Electron affinity, minimum direct gap and ionisation energy for films that contain oxygen

Listed here are 14 films that contain oxygen with their electron affinity, minimum direct gap and ionisation energy. All values were calculated with HSEsol in VASP 6.6.1. All calculations use structures relaxed beforehand with PBEsol.

| crystal | crystal structure | film | electron affinity (eV) | minimum direct gap (eV) | ionisation energy (eV) |
|---|---|---|---|---|---|
| TiSiO4(100) | Cmmm | 12.5 Å | 6.04 | 2.74 | 8.78 |
| CuAgO(100) | P4_322 | 13.2 Å | 5.52 | 0.81 | 6.29 |
| Ti4SeO7(100) | – | 12 Å, Se at the surface | 4.96 | 2.52 | 7.17 |
| TiO2(100) | Pbcn | 6.8 Å | 4.88 | 4.06 | 8.94 |
| TiGeO4(100) | Pmn2_1 | 7.3 Å | 3.98 | 3.33 | 7.31 |
| BiSbTeO2(101) | – | 8 Å, Sb at the surface | 3.77 | 1.61 | 5.20 |
| Mg2Si2SO5(100) | – | 12 Å, S at the surface | 2.98 | 3.68 | 6.66 |
| Mg2Si2SeO5(100) | – | 12 Å, Se at the surface | 2.84 | 1.80 | 4.64 |
| HfGeO4(001) | P2/c | 7.4 Å | 2.67 | 4.28 | 6.95 |
| Lu2O3(10-11) | P-3m1 | 8.1 Å | 1.83 | 4.82 | 6.65 |
| Al2O3(0001) | R-3c | 6.5 Å | 1.65 | 6.81 | 8.43 |
| Sr2TiO4(001) | I4/mmm | 12.5 Å | 1.62 | 3.60 | 5.13 |
| BeO(001) | P4_2/mnm | 12.1 Å | 1.26 | 7.05 | 8.30 |
| Li2O(311) | – | 14 Å, Li at the surface | 1.14 | 4.21 | 5.11 |

Among these crystals, the largest minimum direct gap belongs to BeO(001), at 7.05 eV, and the smallest to CuAgO(100), at 0.81 eV. On the whole, the minimum direct gap runs against the electron affinity, with a larger electron affinity usually accompanied by a smaller minimum direct gap.

Compared with Mg2Si2SeO5(100), TiO2(100) has the larger electron affinity (4.88 eV against 2.84 eV), but its minimum direct gap, 4.06 eV, is larger than the 1.80 eV of Mg2Si2SeO5(100). TiSiO4(100) and BiSbTeO2(101) also depart from the tendency. The electron affinity of TiSiO4(100) is larger (6.04 eV versus 3.77 eV), but its minimum direct gap of 2.74 eV is larger than the 1.61 eV of BiSbTeO2(101). A close match in electron affinity does not mean a close match in minimum direct gap: Al2O3(0001) and Sr2TiO4(001) have 1.65 eV and 1.62 eV, but 6.81 eV and 3.60 eV.